# Calculated band gap and effective electron mass of crystals of 5 elements

The table below lists the band gap and effective electron mass of 8 crystals of 5 elements, which I calculated with vdW-DF-cx in SIESTA. Before these calculations, I relaxed all structures with r2SCAN. I derived the mean atomic mass from the chemical formula, not from the calculations.

```
crystal              band gap (eV)  electron mass (mₑ)  mean atomic mass (u)
Al2GaInSbAs3 (P1)            0.448                0.05                    73
Mg2Cd2HgTe3Se2 (C2)          1.031                0.10                   101
Mg2Cd2HgTe2Se3 (P1)          1.030                0.11                    97
Mg2Cd2HgTeSe4 (C2)           1.073                0.11                    92
Al2GaInSbP3 (P1)             0.722                0.14                    57
BaHfSnPbO6 (P4mm)            2.275                0.40                    74
BaHfSnPbO6 (P4/mmm)          1.826                0.40                    74
KCaCO3F (P-6m2)              4.578                0.60                    23
```

KCaCO3F has the largest effective electron mass in the table, at 0.60 mₑ, while the smallest effective electron mass, 0.05 mₑ, belongs to Al2GaInSbAs3. The effective electron mass and the band gap mostly rise together in this table: a larger effective electron mass usually goes with a larger band gap. For Al2GaInSbP3 and Mg2Cd2HgTe3Se2, the trend is reversed: Al2GaInSbP3 has the larger effective electron mass of the two (0.14 mₑ and 0.10 mₑ), but the band gap of Al2GaInSbP3 (0.722 eV) is smaller than that of Mg2Cd2HgTe3Se2 (1.031 eV). I find a mean effective electron mass of 0.47 mₑ for the 3 crystals that contain oxygen, and 0.10 mₑ for the rest.